### Shear modulus and formation energy for a set of crystals of space group Pm

The table lists the shear modulus and formation energy of 15 crystals of space group Pm, calculated with SevenNet-0 in SevenNet 0.13.0. The results do not indicate which of these crystals can actually be made. Some of them have so far only been proposed on paper.

| crystal | shear modulus (GPa) | formation energy (eV/atom) |
|---|---|---|
| Y2Sc6AlInN10 | 90.8 | -1.57 |
| Co6Pd3Ir | 61.3 | 0.11 |
| Fe2Co3Ni6Pt | 56.8 | -0.01 |
| Co3RuSiGe | 47.0 | -0.28 |
| Ni4Si3Ge | 35.5 | -0.45 |
| CoNi3Si2Ge2 | 35.1 | -0.40 |
| PtIrSiGe | 27.7 | -0.59 |
| Co2Ni3Pd3Ge8 | 26.4 | -0.33 |
| Ga8Sb3As2P3 | 21.0 | -0.26 |
| CoPd3Si2Ge2 | 20.1 | -0.48 |
| Ga3In3SbAs5 | 19.0 | -0.24 |
| Pt4Si3Ge3 | 18.5 | -0.48 |
| Si5Ge8Sn6C | 18.0 | 0.21 |
| Ga3In3Sb3AsP2 | 17.1 | -0.18 |
| PdPt3Ge4 | 16.7 | -0.49 |

- Si5Ge8Sn6C shows the highest formation energy, 0.21 eV/atom, while Y2Sc6AlInN10 shows the lowest formation energy, -1.57 eV/atom.
- The formation energy varies without clear dependence on the shear modulus in this table.
- Averaged over the 3 crystals that contain indium, the formation energy is -0.66 eV/atom, against -0.29 eV/atom for the rest.